Using MACE with MACE-MPA-0, we calculated the Poisson's ratio, transverse speed of sound, longitudinal speed of sound and formation energy for 9 crystals of space group P1. The table shows what came out.

```
crystal         Poisson's ratio  transverse speed of sound (km/s)  longitudinal speed of sound (km/s)  formation energy (eV/atom)
SiGeSnO6                 0.2092                             2.375                                 3.9                       −2.08
Ru3OsGeSn3               0.2905                             2.547                                 4.7                       −0.02
Zr3HfTe2S2O4             0.3626                             2.240                                 4.8                       −2.28
Ta4Nb2C2N                0.3343                             2.835                                 5.7                       −0.66
Li2In2SiGe3O12           0.2883                             3.128                                 5.7                       −2.06
NaLiLa2Hf4O12            0.2603                             3.304                                 5.8                       −3.46
Y5In3O12                 0.3233                             3.092                                 6.1                       −2.91
ScInSiGeO7               0.3262                             3.507                                 6.9                       −2.55
ScAl3Ga4O12              0.2909                             4.105                                 7.6                       −2.63
```

Of the crystals in the table, Ru3OsGeSn3 has the highest formation energy, at −0.02 eV/atom, and NaLiLa2Hf4O12 has the lowest formation energy, at −3.46 eV/atom. On the whole, the longitudinal speed of sound goes down as the formation energy goes up: where the formation energy is higher, the longitudinal speed of sound tends to be lower.

Not every pair fits. Ta4Nb2C2N has a formation energy of −0.66 eV/atom and SiGeSnO6 one of −2.08 eV/atom, so the formation energy of Ta4Nb2C2N is higher, but the longitudinal speed of sound of Ta4Nb2C2N is higher: 5.7 km/s, compared with 3.9 km/s for SiGeSnO6. Likewise, ScInSiGeO7 has a higher formation energy than NaLiLa2Hf4O12 (−2.55 eV/atom and −3.46 eV/atom, respectively), while its longitudinal speed of sound is higher (6.9 km/s against 5.8 km/s). Compare SiGeSnO6 and Li2In2SiGe3O12. Their formation energies are close, at −2.08 eV/atom and −2.06 eV/atom, while the longitudinal speed of sound is 3.9 km/s for SiGeSnO6 and 5.7 km/s for Li2In2SiGe3O12.